# Calculated mean nearest-neighbour distance and minimum direct gap of sheets that contain iodine

This table gives 7 sheets that contain iodine and their mean nearest-neighbour distance and minimum direct gap. All values come from r2SCAN calculations run in the unnamed plane-wave code.

| crystal | mean nearest-neighbour distance (Å) | minimum direct gap (eV) |
|---|---|---|
| HfTe2I2 | 2.84 | 1.4 |
| LaTe2I2 | 2.97 | 1.4 |
| ThTe2I2 | 3.01 | 1.8 |
| MgCdI4 | 2.96 | 3.0 |
| CdI2 | 2.82 | 3.3 |
| ZnI2 | 2.63 | 3.4 |
| MgI2 | 2.75 | 4.5 |

The mean nearest-neighbour distance ranges from 2.63 Å for ZnI2 to 3.01 Å for ThTe2I2. Crystals with a larger minimum direct gap mostly have a smaller mean nearest-neighbour distance. Compare ThTe2I2 and HfTe2I2. The minimum direct gap is 1.8 eV for ThTe2I2 and 1.4 eV for HfTe2I2. The mean nearest-neighbour distance is 3.01 Å for ThTe2I2 and 2.84 Å for HfTe2I2. So ThTe2I2 has the larger minimum direct gap but the larger mean nearest-neighbour distance.